Computed values of maximum zone-centre phonon frequency without LO shift, mean nearest-neighbour distance and density for crystals that contain gallium

This table holds calculated maximum zone-centre phonon frequency without LO shift, mean nearest-neighbour distance and density for 9 crystals that contain gallium. I ran the calculations in MACE at the MACE-MPA-0 level. The mean atomic mass is listed for reference and follows from the formula alone.

```
crystal,structure,"max. phonon at Γ, no LO shift (cm⁻¹)",mean atomic mass (u),mean nearest-neighbour distance (Å),density (g/cm³)
Ga3PO7,R3m,1067.47,32,1.732,4.64
GaIn5SbAs5,Cm,217.40,95,2.639,5.30
GaAuAsCl,I2_12_12_1,250.15,94,2.429,5.48
AlGaFe4B4,Cmmm,878.57,36,1.988,6.84
GaPbO2,P6_3/mmc,736.80,77,1.982,6.62
YAl6GaN8,C2/m,804.73,27,2.010,4.69
YScGa2N4,Cmmm,644.74,41,2.233,5.81
GaInCu2Pd2,P-6m2,235.41,87,2.585,9.55
AlGa3P4,P3m1,421.28,45,2.385,3.56
```

The maximum zone-centre phonon frequency without LO shift and the mean nearest-neighbour distance tend to move in opposite directions, with some exceptions. One deviation concerns AlGaFe4B4 and GaPbO2: with 878.57 cm⁻¹ against 736.80 cm⁻¹, AlGaFe4B4 has the higher maximum zone-centre phonon frequency without LO shift, yet its mean nearest-neighbour distance, 1.988 Å, is larger than the 1.982 Å of GaPbO2. No crystal here has a maximum zone-centre phonon frequency without LO shift above that of Ga3PO7 (1067.47 cm⁻¹) or below that of GaIn5SbAs5 (217.40 cm⁻¹).